Table of minimum direct gaps for crystals of space group I4/mcm

The table lists minimum direct gaps for 9 crystals of space group I4/mcm, calculated with HSE06@PBE in GPAW. Structural relaxation was done beforehand, with PBE. The mean atomic mass is fixed by the chemical formula rather than computed.

```
crystal  minimum direct gap (eV)  mean atomic mass (u)
CaZrO3                       5.7                  35.9
SrZrO3                       5.6                  45.4
LuGaO3                       5.4                  58.5
MgZrO3                       3.6                  32.7
MgSnO3                       3.2                  38.2
SrSnO3                       3.0                  50.9
GaBiO3                       2.7                  65.3
NaGaSe2                      2.6                  62.7
InS                          0.8                  73.4
```

There is a tendency for the mean atomic mass to be lower in crystals whose minimum direct gap is larger. The tendency does not hold for SrZrO3 and MgZrO3. The minimum direct gap of SrZrO3 is larger, at 5.6 eV against 3.6 eV, but its mean atomic mass is higher: 45.4 u against 32.7 u.